Computed values of volume per atom, density, longitudinal speed of sound and Young's modulus for crystals of space group Imma

The following table contains calculated volume per atom, density, longitudinal speed of sound and Young's modulus for 13 crystals of space group Imma. The calculations used MACE-MPA-0 as implemented in MACE 0.3.16. Calculations of this kind do not establish whether all of these crystals can be synthesized, and some of them exist only hypothetically.

| crystal | volume per atom (Å³) | density (g/cm³) | longitudinal speed of sound (km/s) | Young's modulus (GPa) |
|---|---|---|---|---|
| MnFeNi5Pt | 12.00 | 10.4 | 5.71 | 258.22 |
| Y2TaBiO7 | 14.24 | 7.2 | 5.96 | 199.18 |
| NiIr | 12.95 | 16.1 | 5.32 | 335.41 |
| NbVMn | 14.41 | 7.6 | 6.54 | 213.50 |
| TaNbAl4 | 16.09 | 6.6 | 6.09 | 180.25 |
| ScPdIr | 17.24 | 11.0 | 4.48 | 132.09 |
| Zr2SiN4 | 11.99 | 5.3 | 7.25 | 188.34 |
| ThBi | 30.25 | 12.1 | 2.70 | 42.31 |
| MgGa2O4 | 10.50 | 5.1 | 7.38 | 217.73 |
| ZrSnS4 | 24.26 | 3.9 | 4.26 | 57.28 |
| AlInO3 | 10.29 | 6.1 | 7.04 | 238.93 |
| MgZnSnO4 | 11.79 | 5.5 | 6.47 | 155.98 |
| Mg2ZrO4 | 12.22 | 4.0 | 7.65 | 177.77 |

A larger volume per atom tends to accompany a lower longitudinal speed of sound, though not in every case. Contrary to this tendency, the longitudinal speed of sound of NbVMn (6.54 km/s) is higher than that of MnFeNi5Pt (5.71 km/s), even though the volume per atom of NbVMn (14.41 Å³) is larger than that of MnFeNi5Pt (12.00 Å³). Among the crystals, the 3 that contain magnesium average 7.17 km/s in longitudinal speed of sound, against 5.54 km/s for the remainder.